Point defects in crystals that contain germanium: density of states near the Fermi level and substitution energy

This table lists 16 point defects in crystals that contain germanium. For each one it gives the density of states near the Fermi level and substitution energy. All values were calculated with PBEsol in CP2K 2026.2.

```
crystal     crystal structure                                                                defect  DOS within 0.4 eV of the Fermi level (states/eV per atom)  substitution energy (eV)
ZrTiSi2Ge2                 C2                                            As-doped, cell of 36 atoms                                                       0.32                     −0.29
Si2GeC                    R3m                                            As-doped, cell of 32 atoms                                                       0.15                     −0.38
Hf3Ge2                 P4/mbm                                            Ti-doped, cell of 30 atoms                                                       0.65                      0.19
Si2Ge3Sn                 P3m1                                            Sb-doped, cell of 24 atoms                                                       0.16                      0.77
Ge2Sn                    P3m1                                            Mn-doped, cell of 24 atoms                                                       0.20                      1.30
Ge3Sn                     R3m  Si-doped, +0.5% biaxial strain in the (0001) plane, cell of 28 atoms                                                       0.10                      0.14
Si5GeC4                    Cm                                             P-doped, cell of 30 atoms                                                       0.13                      1.36
PdGe                     Pnma                                            Al-doped, cell of 32 atoms                                                       0.27                     −0.67
TiPdGe                  P-62m                                            Sn-doped, cell of 27 atoms                                                       0.66                      1.09
Ge                       Ia-3                                            As-doped, cell of 32 atoms                                                       0.30                      0.24
Hf2Ge                  I4/mcm                                            As-doped, cell of 24 atoms                                                       0.39                     −0.57
Si3GeC2                  Pmm2                                             B-doped, cell of 24 atoms                                                       0.11                      0.19
SiGe2Sn                   R3m                                            Al-doped, cell of 28 atoms                                                       0.13                     −0.12
WSiGe                    I4mm                                            Ga-doped, cell of 27 atoms                                                       0.21                     −0.36
Pt3SiGe                  Cmcm                                            Sn-doped, cell of 30 atoms                                                       0.32                      0.52
Si3Ge2C                  P3m1  B-doped, +2.25% biaxial strain in the (0001) plane, cell of 24 atoms                                                       0.13                     −1.40
```

The substitution energy runs from −1.40 eV for B-doped Si3Ge2C up to 1.36 eV for P-doped Si5GeC4. In this set of crystals, the density of states near the Fermi level and the substitution energy don't show a clear connection. All defects here carry no charge. The energies assume atoms are exchanged with the pure elements.